### Band gap, density, maximum zone-centre phonon frequency without LO shift and minimum optical phonon frequency of crystals of space group R3m that contain oxygen

I calculated the band gap, density, maximum zone-centre phonon frequency without LO shift and minimum optical phonon frequency of 9 crystals of space group R3m that contain oxygen with PBE, using GPAW, and the table lists the results.

| crystal | band gap (eV) | density (g/cm³) | max. phonon at Γ, no LO shift (cm⁻¹) | min. optical phonon at Γ (cm⁻¹) |
|---|---|---|---|---|
| AlAsO3 | 3.8 | 4.26 | 741.14 | 248.22 |
| BaCO3 | 4.4 | 4.16 | 1374.85 | 130.66 |
| MgZnO2 | 1.6 | 4.12 | 527.45 | 118.32 |
| CoPdSeO | 0.0 | 7.43 | 554.99 | 102.72 |
| TiGe2SnO6 | 1.4 | 5.10 | 751.17 | 65.41 |
| ZnCdO2 | 0.0 | 6.03 | 513.57 | 62.55 |
| Cu3AgSO | 1.1 | 5.57 | 542.22 | 56.99 |
| PbCO3 | 3.3 | 6.38 | 1335.33 | 55.20 |
| ZrHfPb2O6 | 3.1 | 8.71 | 774.77 | -52.98 |

A higher maximum zone-centre phonon frequency without LO shift mostly goes with a larger band gap in this table. CoPdSeO has a higher maximum zone-centre phonon frequency without LO shift than MgZnO2 (554.99 cm⁻¹ against 527.45 cm⁻¹), yet its band gap is smaller: 0.0 eV against 1.6 eV. Likewise, ZrHfPb2O6 runs against the tendency when set beside AlAsO3: its maximum zone-centre phonon frequency without LO shift is higher (774.77 cm⁻¹ against 741.14 cm⁻¹), while its band gap is smaller (3.1 eV against 3.8 eV). Compare AlAsO3 and TiGe2SnO6: similar maximum zone-centre phonon frequency without LO shift, 741.14 cm⁻¹ and 751.17 cm⁻¹, but distinctly different band gap, 3.8 eV and 1.4 eV.

In the table of phonon frequencies, a negative value stands for an imaginary frequency. Where one appears, I take it to mean that the structure is not stable in this form.